Below you will find 13 crystals of two elements, together with their effective electron mass and minimum direct gap. These numbers were calculated using VASP and HSE06. Note for beginners: the structures were not relaxed with the same method. That step was done beforehand with r2SCAN+rVV10. Bear in mind that the mean atomic mass needs no calculation of this kind, since it comes straight from the formula.

| crystal | structure | electron mass (mₑ) | minimum direct gap (eV) | mean atomic mass (u) |
|---|---|---|---|---|
| CS2 | Pa-3 | 1.9 | 4.2 | 25.38 |
| Se2C | Pa-3 | 1.6 | 3.3 | 56.65 |
| BN | P-6m2 | 0.7 | 5.9 | 12.41 |
| ZrS2 | P6_3mc | 0.7 | 2.4 | 51.78 |
| CO2 | Cmce | 0.7 | 9.0 | 14.67 |
| TiS2 | P6_3mc | 0.7 | 1.2 | 37.33 |
| MgS | Cmcm | 0.5 | 4.2 | 28.18 |
| GeH4 | P2_12_12_1 | 0.5 | 7.2 | 15.33 |
| ZnS | Cmcm | 0.5 | 3.3 | 48.72 |
| BP | P6_3/mmc | 0.4 | 1.4 | 20.89 |
| PtS2 | P6_3mc | 0.3 | 1.9 | 86.40 |
| PbS2 | P6_3mc | 0.3 | 1.0 | 90.44 |
| PbS | Cmcm | 0.2 | 1.7 | 119.63 |

Of the crystals in the table, CO2 has the largest minimum direct gap, at 9.0 eV, and PbS2 has the smallest, at 1.0 eV. The minimum direct gap and the mean atomic mass tend to move in opposite directions in this table, although not without exception. Compared with BP, Se2C has the larger minimum direct gap (3.3 eV against 1.4 eV), yet its mean atomic mass of 56.65 u is higher than the 20.89 u of BP. Averaged over the 8 crystals that contain sulfur, the minimum direct gap is 2.5 eV, compared with 5.4 eV for the remaining crystals.